# Computed volume per atom and Fermi velocity for a set of crystals with the fcc structure

The table below summarises the volume per atom and Fermi velocity of 6 crystals with the fcc structure. All values were obtained from r2SCAN+D3(BJ) calculations performed in VASP.

| crystal | volume per atom (Å³) | mean Fermi velocity (×10⁵ m/s) |
|---|---|---|
| Ca | 42.373 | 4.62 |
| Au | 17.265 | 14.31 |
| La | 35.428 | 4.46 |
| Al | 15.581 | 15.28 |
| Sb | 26.527 | 14.52 |
| Ag | 16.892 | 14.84 |

On the whole, the data show an inverse tendency, with a smaller volume per atom mostly found alongside a higher Fermi velocity. Ca and La run counter to this tendency. The Fermi velocity of Ca (4.62 ×10⁵ m/s) exceeds that of La (4.46 ×10⁵ m/s), whereas the volume per atom of Ca (42.373 Å³) is larger than that of La (35.428 Å³).